### The degree of spin polarisation near the Fermi level, maximum atomic spin moment and density of states near the Fermi level of crystals of two elements

This table gives the degree of spin polarisation near the Fermi level, maximum atomic spin moment and density of states near the Fermi level of 8 crystals of two elements. The figures were calculated, using PW91 within FLEUR MaX-R8.1. Note for reference: the atomic positions and cells were relaxed with PBEsol before these calculations were run. The mean atomic mass is simply read off from the formula of each crystal, not obtained from the calculations.

```
crystal             degree of spin polarisation (%)  mean atomic mass (u)  max. spin moment of an atom (μB)  DOS within 0.2 eV of the Fermi level (states/eV per atom)
Fe3Ge (Cu3Au type)                             61.8                 60.04                              2.15                                                      0.709
FeGe (P2_13)                                   70.7                 64.24                              1.11                                                      0.834
FeNi (R-3m)                                    47.6                 57.27                              2.47                                                      0.885
FeCo2 (P-3m1)                                  44.4                 57.90                              2.29                                                      1.063
NiPt (R-3m)                                    62.4                126.89                              0.78                                                      1.402
AgRu3 (Cu3Au type)                             17.6                102.77                              0.45                                                      1.442
Ni3Pd (R-3m)                                   75.7                 70.62                              0.73                                                      1.562
CoRu (CsCl type)                               50.1                 80.00                              1.33                                                      1.628
```

For the maximum atomic spin moment, the extremes are FeNi (2.47 μB) and AgRu3 (0.45 μB), the former being the largest and the latter the smallest. As a general trend, a crystal with a higher mean atomic mass tends to have a smaller maximum atomic spin moment.

Compare NiPt with AgRu3. The mean atomic mass is 126.89 u for NiPt and 102.77 u for AgRu3, so NiPt has the higher mean atomic mass, but its maximum atomic spin moment is larger: 0.78 μB against 0.45 μB. The mean maximum atomic spin moment is 2.00 μB among the 4 crystals that contain iron and 0.82 μB among those that do not.